The following densities of states near the Fermi level of 10 crystals of space group P6/mmm were calculated with FLEUR MaX-R8.1 at the PBEsol level. All crystal structures are those relaxed with r2SCAN before the present runs. Unlike the other columns, the mean atomic mass follows directly from the formula.

| crystal | DOS within 0.2 eV of the Fermi level (states/eV per atom) | mean atomic mass (u) |
|---|---|---|
| WB2 | 0.46 | 68 |
| ZrB2 | 0.11 | 38 |
| LuPt5 | 0.77 | 192 |
| SrSn2 | 0.50 | 108 |
| SrCu5 | 0.49 | 68 |
| ScBe5 | 0.28 | 15 |
| TiB2 | 0.14 | 23 |
| LaIr3B2 | 0.41 | 123 |
| SrGa2Au3 | 0.45 | 136 |
| HfB2 | 0.10 | 67 |

As a rule, though not strictly, mean atomic masses and densities of states near the Fermi level rise together in this table. The tendency does not hold for HfB2 and ScBe5. With a higher mean atomic mass (67 u against 15 u), HfB2 still has a lower density of states near the Fermi level (0.10 states/eV per atom against 0.28 states/eV per atom). The same deviation occurs for LaIr3B2 and SrCu5. With a mean atomic mass of 123 u against 68 u, LaIr3B2 has the higher mean atomic mass, while its density of states near the Fermi level (0.41 states/eV per atom) is lower than that of SrCu5 (0.49 states/eV per atom).